All band gap, formation energy and mean nearest-neighbour distance values in the following table come from revTPSS calculations in VASP 6.6.1. The table covers 18 crystals of four elements.

```
crystal      structure  band gap (eV)  formation energy (eV/atom)  mean nearest-neighbour distance (Å)
Hf2SiGeO8        I-4m2           4.95                       -2.93                                1.764
Li2TaNbO6          R-3           2.76                       -2.52                                1.994
Zr2SiGeO8         Imm2           2.33                       -2.67                                1.872
LaAl2BiO6        P-3m1           2.18                       -2.51                                1.968
ZrTiPb2O6         P4mm           1.77                       -2.41                                2.089
SiGeSn2O8         Imm2           1.67                       -1.92                                1.872
BaSrBrN            R3m           1.56                       -1.33                                2.845
BaSrIN             R3m           1.54                       -1.16                                2.915
Al2Ga2InAs5         Cm           0.96                       -0.33                                2.473
Cs2AlInH6        Fm-3m           0.89                       -0.15                                2.124
Mg6SiTe2C        Fm-3m           0.76                       -0.33                                2.460
Al4SbAsP2           Pm           0.56                       -0.37                                2.423
Y2AlIn3N6           Cm           0.42                       -0.62                                2.210
Pb4TeSeS2         P2/m           0.21                       -0.51                                3.014
TiNbCN             R3m           0.00                       -1.20                                2.158
Ti2VSi4Ge2        C222           0.00                       -0.62                                2.536
Ti2TaVSi4         Pmmm           0.00                       -0.52                                2.536
MnFeNiPd          P4mm           0.00                       -0.06                                2.523
```

I split the table into the 6 crystals that contain oxygen and the remaining ones. Their mean band gaps are 2.61 eV and 0.57 eV. As a rule, where the formation energy is higher, the band gap is smaller. Not every pair fits. The band gap of Al2Ga2InAs5 is larger than that of TiNbCN (0.96 eV against 0.00 eV), although the formation energy of Al2Ga2InAs5 is higher (-0.33 eV/atom against -1.20 eV/atom). Cs2AlInH6 and Ti2VSi4Ge2 do not follow the tendency either: Cs2AlInH6 has the higher formation energy (-0.15 eV/atom against -0.62 eV/atom), yet its band gap is larger (0.89 eV against 0.00 eV).